### The outward shift of the neighbours, defect formation energy and maximum shift of a host atom of titanium vacancies in crystals that contain nitrogen

Below are 13 titanium vacancies in crystals that contain nitrogen. For each, the outward shift of the neighbours, defect formation energy and maximum shift of a host atom were calculated. The calculations used PET-OMAD-S in UPET.

| crystal | crystal structure | defect | mean outward shift of neighbours (Å) | defect formation energy (eV) | max. shift of a host atom (Å) |
|---|---|---|---|---|---|
| ZrHf3Ti2N6 | C2/m | Ti vacancy, cell of 23 atoms | 0.09 | 3.06 | 0.11 |
| TiMoN2 | P-3m1 | Ti vacancy, cell of 35 atoms | 0.07 | 3.44 | 0.11 |
| Ti4C3N | Pm-3m | Ti vacancy (next to 6 C), cell of 31 atoms | 0.03 | 8.19 | 0.03 |
| Zr2TiN3 | I4/mmm | Ti vacancy, cell of 29 atoms | 0.12 | 2.83 | 0.12 |
| ZrTiN2 | P4/mmm | Ti vacancy, cell of 31 atoms | 0.11 | 3.07 | 0.12 |
| HfTi2N3 | P-3m1 | Ti vacancy (site 3 of 3), cell of 47 atoms | 0.07 | 3.76 | 0.09 |
| Ti4CN3 | Pmmm | Ti vacancy (site 1 of 3), cell of 31 atoms | 0.04 | 5.13 | 0.07 |
| TiNb2CN2 | P-3m1 | Ti vacancy, cell of 23 atoms | 0.08 | 3.08 | 0.09 |
| HfTi4N4 | I4/m | Ti vacancy, cell of 35 atoms | 0.05 | 3.95 | 0.09 |
| TiTaNbN3 | P-6 | Ti vacancy, cell of 35 atoms | 0.08 | 5.92 | 0.10 |
| Hf3TiN4 | Pm-3m | Ti vacancy, cell of 31 atoms | 0.09 | 2.14 | 0.09 |
| ZrTi2N3 | I4/mmm | Ti vacancy, cell of 29 atoms | 0.09 | 3.25 | 0.15 |
| Ti2CN | C2/m | Ti vacancy (next to 3 C and 3 N), cell of 31 atoms | 0.06 | 6.15 | 0.09 |

The outward shift of the neighbours ranges from 0.03 Å for the Ti vacancy in Ti4C3N to 0.12 Å for the Ti vacancy in Zr2TiN3. The defect formation energy tends to fall as the outward shift of the neighbours rises. It is mostly lower where the outward shift of the neighbours is larger. The Ti vacancy in ZrTiN2 and the Ti vacancy in Hf3TiN4 break the tendency. With 0.11 Å, the outward shift of the neighbours of the Ti vacancy in ZrTiN2 is larger than the 0.09 Å of the Ti vacancy in Hf3TiN4. Its defect formation energy, 3.07 eV, is higher than the 2.14 eV of the Ti vacancy in Hf3TiN4.

Each defect is neutral. Its energy assumes that atoms go to or come from the pure elements.